**Calculated refractive index and volume per atom of crystals that contain yttrium**

The table below lists the refractive index and volume per atom of 7 crystals that contain yttrium, calculated with PBEsol in VASP.

```
crystal	long-wavelength refractive index	volume per atom (Å³)
KYSO (Pmm2)	1.88	26.17
Y4Hf3TiO14 (R-3m)	2.21	12.44
YAlGaN3 (P2_1)	2.42	12.72
La2LuYO6 (P3m1)	2.15	14.36
LuYAl2O6 (R32)	2.05	9.89
YCl3 (P6_3/m)	2.00	23.00
NaYO2 (P6_3/mmc)	1.91	16.74
```

By and large, volume per atom decreases as refractive index increases across these crystals. Against the tendency, YAlGaN3 shows a higher refractive index than LuYAl2O6 (2.42 vs. 2.05), while its volume per atom is larger (12.72 Å³ vs. 9.89 Å³).